For 12 crystals of space group I-4m2 that contain phosphorus, the lattice parameter a, density and minimum direct gap below were calculated with r2SCAN+D3(BJ) in GPAW. Mean atomic masses are taken from the formula and were not calculated.

```
crystal    a (Å)  density (g/cm³)  mean atomic mass (u)  minimum direct gap (eV)
B3AsP2     3.253             3.85                 28.22                     1.24
Al2BAs2P   3.713             3.62                 40.93                     1.34
Al2GaP3    3.863             2.95                 36.10                     2.19
Ga3As2P    3.951             4.95                 65.00                     1.47
AlGa2As2P  3.953             4.41                 57.87                     1.86
Al3As2P    3.956             3.32                 43.63                     2.18
Al2GaAs2P  3.956             3.86                 50.75                     1.86
Ga2TlP3    3.967             5.42                 72.79                     1.02
Ga3SbP2    4.009             4.78                 65.48                     0.92
Al2InAs2P  4.044             4.13                 58.27                     1.75
In2TlP3    4.188             5.63                 87.82                     0.44
In3As2P    4.246             5.38                 87.55                     0.46
```

The lattice parameter a ranges from 3.253 Å for B3AsP2 to 4.246 Å for In3As2P. As a rule, a higher mean atomic mass goes with a larger lattice parameter a in this table. Ga3As2P runs against this: its mean atomic mass is higher than that of Al3As2P (65.00 u against 43.63 u), but its lattice parameter a is smaller (3.951 Å against 3.956 Å). Likewise, Ga2TlP3 has a higher mean atomic mass than Al2InAs2P (72.79 u against 58.27 u), while its lattice parameter a is smaller: 3.967 Å against 4.044 Å. The 3 crystals that contain indium have a mean lattice parameter a of 4.159 Å, the others one of 3.847 Å. Moving one element down its group gives Al3As2P 3.956 Å, Ga3As2P 3.951 Å, In3As2P 4.246 Å. The lattice parameter a changes direction along the way.